# Table of Young's modulus, bulk modulus and formation energy for crystals of space group Amm2

The Young's modulus, bulk modulus and formation energy of 8 crystals of space group Amm2 were obtained from PET-OMat-S calculations run in UPET 0.3.1, and the results are tabulated here.

| crystal | Young's modulus (GPa) | bulk modulus (GPa) | formation energy (eV/atom) |
|---|---|---|---|
| Ni2CuAu3Sn2 | 71 | 94.8 | −0.009 |
| Al3CoCuRu | 182 | 159.3 | −0.522 |
| Nb3CN2 | 376 | 271.5 | −0.783 |
| Al3NiPtMo | 192 | 167.2 | −0.574 |
| Ni3Pd2IrSi3 | 185 | 195.3 | −0.598 |
| Fe8Te6SeS | 45 | 27.9 | −0.129 |
| In7Au4Bi | 38 | 47.4 | −0.216 |
| ZrHf3CN | 248 | 174.7 | −0.984 |

The highest bulk modulus in the table, 271.5 GPa, was found for Nb3CN2. The lowest, 27.9 GPa, was found for Fe8Te6SeS. Where the Young's modulus was higher, the bulk modulus was usually higher too. The tendency did not hold for Al3NiPtMo and Ni3Pd2IrSi3. Al3NiPtMo had a Young's modulus of 192 GPa and a bulk modulus of 167.2 GPa, while Ni3Pd2IrSi3 had 185 GPa and 195.3 GPa, so the higher Young's modulus came with the lower bulk modulus.